In this exercise we work with 15 crystals of space group Pmmm, whose mean nearest-neighbour distance and Young's modulus were computed at the PBEsol level in GPAW 26.7.0. Mean atomic masses need no calculation of this kind, since they follow from the formula. Whether every one of these crystals can actually be made is not shown by such calculations. Some exist only on paper.

| crystal | mean atomic mass (u) | mean nearest-neighbour distance (Å) | Young's modulus (GPa) |
|---|---|---|---|
| KNaTaNbO6 | 43 | 2.1433 | 289.1 |
| BaSrHfTiO6 | 55 | 2.1585 | 265.6 |
| Ta3MoC4 | 86 | 2.2010 | 537.1 |
| HfTa3C4 | 96 | 2.2272 | 551.0 |
| AlCoCu | 50 | 2.3789 | 177.2 |
| AlCuIr | 94 | 2.4404 | 164.0 |
| TiVGe2 | 61 | 2.5643 | 161.9 |
| AlCu2Au | 88 | 2.5901 | 108.6 |
| TaCoRhRu | 111 | 2.6582 | 381.5 |
| ZrTiSi2 | 49 | 2.6958 | 135.5 |
| TiTaW2 | 149 | 2.7452 | 189.7 |
| TaNbW2 | 160 | 2.7720 | 223.7 |
| CsGeI2Cl | 99 | 3.0138 | 29.4 |
| CsSnI2Cl | 108 | 3.1604 | 19.5 |
| CsPbI2Cl | 126 | 3.2094 | 16.2 |

Young's modulus and mean nearest-neighbour distance tend to move in opposite directions here, a higher Young's modulus mostly coming with a smaller mean nearest-neighbour distance. Against the tendency, TaCoRhRu combines a higher Young's modulus than AlCoCu (381.5 GPa against 177.2 GPa) with a mean nearest-neighbour distance that is larger (2.6582 Å against 2.3789 Å). The Young's modulus ranges from 16.2 GPa for CsPbI2Cl up to 551.0 GPa for HfTa3C4.